### Table of surface energy and mean nearest-neighbour distance for films that contain ruthenium

This table covers 8 films that contain ruthenium. For each crystal it gives surface energy and mean nearest-neighbour distance. The values come from PET-OMAD-S calculations run in UPET.

| crystal | crystal structure | film | surface energy (J/m²) | mean nearest-neighbour distance (Å) |
|---|---|---|---|---|
| IrRu(11-20) | R-3m | 6.7 Å | 3.2 | 2.57 |
| TiRu(110) | CsCl type | 8.6 Å | 2.6 | 2.57 |
| RhRu(100) | C2 | 5.7 Å | 3.0 | 2.55 |
| NbAlRu2(110) | Heusler | 4.3 Å | 2.5 | 2.53 |
| RuSb2(100) | Pnnm | 6.0 Å | 1.7 | 2.52 |
| RuAs4(010) | P2_1/c | 5.1 Å | 0.9 | 2.41 |
| Ru2SiGe(100) | Pmn2_1 | 8.9 Å | 2.1 | 2.39 |
| Ba2RuO4(001) | I4/mmm | 13.3 Å | 0.4 | 2.21 |

For IrRu(11-20), the surface energy is 3.2 J/m². No other crystal in the table reaches this value. At the other end, Ba2RuO4(001) has the lowest surface energy, 0.4 J/m². Crystals with a higher surface energy mostly have a larger mean nearest-neighbour distance as well. RhRu(100) and TiRu(110) are an example of an exception. Although the surface energy of RhRu(100) is higher, at 3.0 J/m² against 2.6 J/m², its mean nearest-neighbour distance is smaller, at 2.55 Å against 2.57 Å.